## Table of elastic constant C44, transverse speed of sound and shear modulus for crystals of space group Pm-3m

We calculated the elastic constant C44, transverse speed of sound and shear modulus of 12 crystals of space group Pm-3m with PBEsol. The calculations were run in the unnamed plane-wave code, and the results are collected in the table below.

\begin{tabular}{lrrr}
\hline
crystal & C44 (GPa) & transverse speed of sound (km/s) & shear modulus (GPa) \\
\hline
NbSi3N4 & 54.69 & 3.901 & 75.1 \\
Mn4N & 142.07 & 4.521 & 158.5 \\
Ti3AlC & 92.13 & 5.033 & 108.2 \\
Zr3HfN4 & 122.22 & 4.269 & 164.4 \\
Ti3SnC & 43.81 & 2.642 & 43.0 \\
Ca3TaO4 & 71.93 & 3.814 & 89.9 \\
CaB6 & 39.07 & 5.820 & 84.0 \\
Zr3TaC4 & 174.17 & 4.728 & 191.2 \\
Ca3GeAs & 12.72 & 2.691 & 20.2 \\
Hf4O & 100.58 & 2.494 & 85.5 \\
Hf3SiN4 & 84.52 & 3.244 & 119.8 \\
VO & 122.33 & 5.359 & 164.9 \\
\hline
\end{tabular}

As a rule, crystals with a higher shear modulus also have a higher elastic constant C44, though the tendency is not strict. Hf3SiN4 and Hf4O show an exception. The shear modulus is higher for Hf3SiN4 (119.8 GPa, against 85.5 GPa for Hf4O), yet the elastic constant C44 of Hf3SiN4 is lower: 84.52 GPa against 100.58 GPa. The highest shear modulus in the table belongs to Zr3TaC4 (191.2 GPa). The lowest shear modulus belongs to Ca3GeAs (20.2 GPa).